Overview of maximum atomic spin moments for crystals that contain caesium

This page gives calculated maximum atomic spin moments for 7 crystals that contain caesium. The calculations were done in CP2K at the LDA level. Before these calculations, all structures were relaxed with PBE. The mean atomic mass column is taken from the formula rather than from the calculations.

| crystal | structure | mean atomic mass (u) | max. spin moment of an atom (μB) |
|---|---|---|---|
| CsRbFe4As4 | Cmmm | 74 | 1.01 |
| CsNiCl3 | P6_3/mmc | 60 | 1.39 |
| Cs2HgMoF6 | Fm-3m | 68 | 1.85 |
| Cs2ZnMoF6 | Fm-3m | 54 | 1.86 |
| CsMn2P2 | I4/mmm | 61 | 2.04 |
| CsCoCl3 | P6_3/mmc | 60 | 2.48 |
| CsMnF3 | cubic perovskite | 49 | 4.91 |

- The largest maximum atomic spin moment in the table belongs to CsMnF3 (4.91 μB), the smallest maximum atomic spin moment to CsRbFe4As4 (1.01 μB).
- On the whole, the mean atomic mass and the maximum atomic spin moment move in opposite directions: a higher mean atomic mass tends to come with a smaller maximum atomic spin moment.
- The trend breaks for CsMn2P2 and CsNiCl3. CsMn2P2 has a mean atomic mass of 61 u and CsNiCl3 one of 60 u, yet the maximum atomic spin moment is 2.04 μB for CsMn2P2 and 1.39 μB for CsNiCl3, so larger for CsMn2P2.
- If we split the table, the 3 crystals that contain fluorine average 2.87 μB in maximum atomic spin moment, and the remaining ones 1.73 μB.